## Calculated band gap and formation energy of crystals of space group Fmm2

For 10 crystals of space group Fmm2, the band gap and formation energy below were calculated with r2SCAN using GPAW. The formula, not the calculation, gives the mean atomic mass. Calculations of this kind do not show whether all of these crystals can be made. Some exist only on paper.

| crystal | band gap (eV) | mean atomic mass (u) | formation energy (eV/atom) |
|---|---|---|---|
| Na4PC4N3 | 3.6 | 18 | -0.060 |
| Na4P3C4N | 2.8 | 21 | 0.339 |
| TiSi3O8 | 4.7 | 22 | -2.960 |
| ZrSi3O8 | 5.4 | 25 | -3.021 |
| HfSi3O8 | 5.5 | 33 | -3.017 |
| Si2SnC | 0.0 | 47 | 0.398 |
| Mg2Zn2Te3Se | 2.1 | 80 | -0.872 |
| Cs4Ge3S3 | 0.0 | 85 | -0.683 |
| Na2HgSnTe2S2 | 0.3 | 86 | -0.648 |
| Cs2Tl2Br3Cl3 | 0.9 | 102 | -1.493 |

The band gap rises at every step down the group: TiSi3O8 4.7 eV, ZrSi3O8 5.4 eV, HfSi3O8 5.5 eV. Band gap and formation energy tend to run opposite ways: a larger band gap mostly means a lower formation energy. Against this, Na4PC4N3 has a larger band gap than Cs2Tl2Br3Cl3 (3.6 eV against 0.9 eV) but a higher formation energy (-0.060 eV/atom against -1.493 eV/atom). Another exception concerns Na4P3C4N, whose band gap of 2.8 eV is larger than the 0.0 eV of Cs4Ge3S3, but whose formation energy of 0.339 eV/atom is higher than the -0.683 eV/atom of Cs4Ge3S3. The 3 crystals that contain oxygen have a mean band gap of 5.2 eV, the others one of 1.4 eV.